Calculated formation energy, effective electron mass and band gap of crystals of four elements

The table below lists the formation energy, effective electron mass and band gap of 9 crystals of four elements, calculated with PBE in GPAW 26.7.0. The mean atomic mass listed in the table is not a result of the calculations but follows directly from the chemical formula.

```
crystal              formation energy (eV/atom)  mean atomic mass (u)  electron mass (mₑ)  band gap (eV)
AgAu3As4O12 (C2)                          -0.66                 59.52                0.72          1.574
BiSb3Te4Se2 (Cm)                          -0.19                124.26                0.13          0.486
ZrTi2SnO8 (Imm2)                          -2.73                 36.14                0.79          1.823
Si2GeSnO8 (Pm)                            -1.98                 31.29                0.30          2.016
Si2SnCO8 (C2)                             -1.85                 26.24                0.68          2.961
Al2GaPN2 (Cm)                             -0.68                 30.45                0.32          0.315
Cs2Li2BrCl3 (P-4m2)                       -1.89                 58.24                0.41          4.580
SrTiCu2Se4 (Ama2)                         -0.94                 72.31                1.16          0.757
NbGeAsO6 (P312)                           -1.62                 37.38                0.60          0.898
```

Of the crystals in the table, Cs2Li2BrCl3 has the largest band gap at 4.580 eV, and Al2GaPN2 the smallest at 0.315 eV. Across the table, the band gap tends to decrease as the formation energy increases, though not in every case. One departure from the trend concerns AgAu3As4O12 and SrTiCu2Se4. With a formation energy of -0.66 eV/atom, AgAu3As4O12 lies above SrTiCu2Se4 at -0.94 eV/atom, but its band gap, 1.574 eV, is larger than that of SrTiCu2Se4, 0.757 eV.

The band gaps obtained with PBE tend to be smaller than those found by measurement. It should be borne in mind that these calculations do not show whether every crystal listed can be made. Some are known only as hypothetical structures.